Mean nearest-neighbour distance and formation energy of crystals that contain oxygen

Below, the mean nearest-neighbour distance and formation energy of 9 crystals that contain oxygen are shown. These values were obtained from SevenNet-l3i5 calculations in SevenNet.

| crystal | structure | mean nearest-neighbour distance (Å) | formation energy (eV/atom) |
|---|---|---|---|
| ZnHgS2O8 | Pm | 1.60 | -1.181 |
| SiGe3O8 | P3m1 | 1.68 | -1.812 |
| ZnCuGe2O6 | R3 | 1.92 | -1.327 |
| Sc2TiAlO6 | Fm-3m | 2.01 | -2.755 |
| Cd2Os2O7 | Fd-3m | 2.03 | -1.034 |
| ZnIn2SnO6 | R-3 | 2.11 | -1.474 |
| Sr2HfRuO6 | I4/m | 2.14 | -2.583 |
| Zr3HfO8 | P4/mmm | 2.22 | -3.324 |
| Sc4TeSeO4 | Cmmm | 2.33 | -2.797 |

When the crystals are compared, a higher formation energy is usually matched by a smaller mean nearest-neighbour distance. One exception is Cd2Os2O7 compared with SiGe3O8: Cd2Os2O7 has the higher formation energy of the two (-1.034 eV/atom against -1.812 eV/atom), yet its mean nearest-neighbour distance is larger (2.03 Å against 1.68 Å). ZnIn2SnO6 and Sc2TiAlO6 form a further exception. Formation energy: -1.474 eV/atom for ZnIn2SnO6, -2.755 eV/atom for Sc2TiAlO6. So the higher formation energy belongs to ZnIn2SnO6. Mean nearest-neighbour distance: 2.11 Å for ZnIn2SnO6, 2.01 Å for Sc2TiAlO6. Against the tendency, the mean nearest-neighbour distance of ZnIn2SnO6 is larger. A mean formation energy of -1.327 eV/atom is obtained for the 3 crystals that contain zinc. The remaining crystals give -2.384 eV/atom. The formation energy ranges from -3.324 eV/atom for Zr3HfO8 to -1.034 eV/atom for Cd2Os2O7.